Crystals that contain tungsten: elastic constant C12, elastic constant C11 and minimum optical phonon frequency

The elastic constant C12, elastic constant C11 and minimum optical phonon frequency in this table were calculated for 6 crystals that contain tungsten with rev-vdW-DF2. The calculations were run in CP2K.

```
crystal,structure,C12 (GPa),C11 (GPa),min. optical phonon at Γ (cm⁻¹)
WSeS,P-6m2,46.1,218,18
WAs2,I4/mcm,69.7,269,87
TaWTe4,P-6m2,35.1,118,17
WSe3,P4/nmm,45.0,70,-74
TaW2Mo,F-43m,175.0,474,170
TaNbW2,F-43m,180.0,384,161
```

When the crystals are ranked by minimum optical phonon frequency and by elastic constant C11, the two rankings agree completely. For the 3 crystals in the table that contain tantalum, the mean minimum optical phonon frequency comes to 116 cm⁻¹. The remaining crystals have a mean of 10 cm⁻¹. Of all entries, WSe3 has the lowest minimum optical phonon frequency at -74 cm⁻¹, and TaW2Mo the highest at 170 cm⁻¹. Negative entries in the phonon table are used to denote imaginary frequencies. Where such a frequency appears, the structure is not stable as given.